# Table of maximum gap near the Fermi level and maximum atomic spin moment for point defects in crystals that contain yttrium

For 14 point defects in crystals that contain yttrium, the maximum gap near the Fermi level and maximum atomic spin moment were calculated with PBE, using VASP, and are collected in the table. Before these calculations, the structures were relaxed with PBEsol.

```
crystal   crystal structure                                                   defect  max. gap near the Fermi level (eV)  max. spin moment of an atom (μB)
YNbO4                  P2_1                             Nb vacancy, cell of 23 atoms                               2.101                              0.42
Y3ScO6                 P3m1                               Cl-doped, cell of 30 atoms                               3.354                              0.14
YCuO2                  R-3m                               Zn-doped, cell of 28 atoms                               1.722                              0.16
YAlO3                  Imma                              Y vacancy, cell of 39 atoms                               4.591                              0.44
Y2SiGeO7                 Cm                              Y vacancy, cell of 32 atoms                               3.946                              0.46
LuYF6                  P2/m  F vacancy (next to 3 F, 2 Lu and 1 Y), cell of 31 atoms                               5.080                              0.17
Y2TaNbO8                 C2                  far pair of N dopants, cell of 24 atoms                               2.250                              0.49
La5YO9                   Cm                        Li interstitial, cell of 31 atoms                               3.219                              0.07
LaYNb2O8                 C2               Nb vacancy (site 2 of 2), cell of 23 atoms                               2.612                              0.34
YGaO3                   R32                             Ga vacancy, cell of 39 atoms                               3.369                              0.17
Y2Si2O7                C2/m                               Al-doped, cell of 33 atoms                               4.837                              0.32
LaYAl2O6                R32                               Cd-doped, cell of 40 atoms                               4.453                              0.11
YAlIn2N4                 Pm                               Cd-doped, cell of 32 atoms                               0.831                              0.14
Y2O3                  P-3m1                         H interstitial, cell of 31 atoms                               3.794                              0.19
```

The F vacancy in LuYF6 shows the largest maximum gap near the Fermi level of the table and Cd-doped YAlIn2N4 the smallest. Within this set, the maximum atomic spin moment and the maximum gap near the Fermi level vary without a clear connection.